The table below lists the elastic constant C44 and minimum optical phonon frequency of 9 crystals of space group R3m that contain sulfur. All values were calculated with PET-OMAD-S in UPET 0.3.1.

| crystal | C44 (GPa) | min. optical phonon at Γ (cm⁻¹) |
|---|---|---|
| Hg2TeS | 9.6 | 15.02 |
| Cd2Hg3Se2S3 | 11.3 | 16.47 |
| Zn4Te2SeS | 23.1 | 36.22 |
| Hg4Te2SeS | 10.4 | 13.39 |
| Pb4Te2SeS | 8.2 | 30.29 |
| Cd4Te2SeS | 12.7 | 24.96 |
| Hg5Se4S | 11.5 | 15.94 |
| Al2CS | 47.2 | 148.24 |
| Cu4TeSeS2 | 11.8 | 34.15 |

The minimum optical phonon frequency and the elastic constant C44 mostly move in the same direction. A crystal with a higher minimum optical phonon frequency usually also has a higher elastic constant C44. Compare Pb4Te2SeS and Hg5Se4S: the minimum optical phonon frequency is higher for Pb4Te2SeS (30.29 cm⁻¹ as opposed to 15.94 cm⁻¹), yet the elastic constant C44 of Pb4Te2SeS is lower, at 8.2 GPa against 11.5 GPa. The series Zn4Te2SeS 23.1 GPa, Cd4Te2SeS 12.7 GPa, Hg4Te2SeS 10.4 GPa replaces one element by the next one down its group. The elastic constant C44 decreases at every step.